For each of 7 films that contain nitrogen, the density of states near the Fermi level and mean nearest-neighbour distance given in the table were obtained from PBE calculations carried out with Quantum ESPRESSO.

```
crystal          crystal structure                    film  DOS within 0.2 eV of the Fermi level (states/eV per atom)  mean nearest-neighbour distance (Å)
Ba4Ca6N5(11-20)                  –  9 Å, Ba at the surface                                                       0.36                                 2.37
HfN(001)                 rock salt                  11.3 Å                                                       0.32                                 2.23
Nb3CN2(010)                   Immm                   4.4 Å                                                       0.58                                 2.15
Ti6CN5(010)                   C2/m                  13.6 Å                                                       0.40                                 2.07
TiMoN2(11-20)                P-6m2                   4.3 Å                                                       0.72                                 2.04
Nb5VN3(010)                     Cm                   4.6 Å                                                       0.79                                 2.02
NbMnN(110)                  I4_1md                   7.4 Å                                                       0.69                                 1.95
```

An inverse relation between density of states near the Fermi level and mean nearest-neighbour distance is apparent. Crystals whose density of states near the Fermi level is higher generally have a smaller mean nearest-neighbour distance, though not in every case. An exception is Ba4Ca6N5(11-20). Its density of states near the Fermi level (0.36 states/eV per atom) is higher than that of HfN(001) (0.32 states/eV per atom), yet its mean nearest-neighbour distance, 2.37 Å, is larger than the 2.23 Å of HfN(001).